### Point defects in crystals that contain oxygen: maximum gap near the Fermi level, change in volume per atom and distance to the site's neighbours

The maximum gap near the Fermi level, change in volume per atom and distance to the site's neighbours of 9 point defects in crystals that contain oxygen follow. They were calculated with VASP 6.6.1, using r2SCAN.

| crystal | crystal structure | defect | max. gap near the Fermi level (eV) | change in volume (%) | mean distance to neighbours (Å) |
|---|---|---|---|---|---|
| KLaO2 | R-3m | 25% Zr | 3.442 | −6.3 | 2.1701 |
| ZnO | rock salt | 6.25% N | 1.316 | −0.2 | 2.0960 |
| Si2GeSnO8 | Pm | 12.5% F | 1.482 | 13.4 | 2.1811 |
| LiNbO2 | P6_3/mmc | W-doped, cell of 32 atoms | 1.658 | −0.4 | 2.1219 |
| ZnMoO4 | P2/c | Hg-doped, cell of 24 atoms | 2.231 | 5.1 | 2.2932 |
| Mg4SiSnO8 | F-43m | Cd-doped, cell of 28 atoms | 2.825 | 3.3 | 2.2436 |
| Lu6WO12 | R-3 | 8.33% S | 2.844 | 7.8 | 2.6103 |
| HfSnO4 | Cmmm | Si-doped, cell of 24 atoms | 3.107 | −4.8 | 1.8543 |
| KNbO3 | R3m | W-doped, cell of 35 atoms | 1.953 | −2.3 | 1.9446 |

As a rule, the distance to the site's neighbours is larger where the change in volume per atom is larger. The rule is not strict. An exception: ZnO with 6.25% N has a larger change in volume per atom than KLaO2 with 25% Zr (−0.2 % against −6.3 %). Its distance to the site's neighbours is smaller all the same (2.0960 Å against 2.1701 Å). Si2GeSnO8 with 12.5% F has the largest change in volume per atom in the table, 13.4 %. KLaO2 with 25% Zr has the smallest change in volume per atom, −6.3 %.